### Electron affinity, ionisation energy and minimum direct gap, films that contain phosphorus

Listed here are 7 films that contain phosphorus and their electron affinity, ionisation energy and minimum direct gap, each value calculated by GPAW with HSE06@PBE. The input structures are LDA relaxed structures.

```
crystal        crystal structure    film  electron affinity (eV)  ionisation energy (eV)  minimum direct gap (eV)
Ba2PCl(11-20)               R-3m  11.4 Å                    1.92                     3.4                     1.50
NaSnP(11-20)              P6_3mc   7.7 Å                    2.36                     4.0                     1.65
Ga2AsP(11-20)                R3m   7.8 Å                    3.81                     5.5                     2.31
GaIn2P3(100)                Imm2   8.0 Å                    3.70                     5.7                     2.06
GaP(11-20)              wurtzite   7.6 Å                    3.52                     6.0                     2.57
Al2AsP(11-20)               P3m1   7.8 Å                    3.60                     6.1                     2.49
B3PN2(100)                  Imm2   4.1 Å                    5.64                     6.5                     1.20
```

A larger electron affinity generally goes with a higher ionisation energy here, though not in every case. One exception: the electron affinity of Ga2AsP(11-20) is larger than that of GaP(11-20), 3.81 eV against 3.52 eV, yet its ionisation energy, 5.5 eV, is lower than 6.0 eV.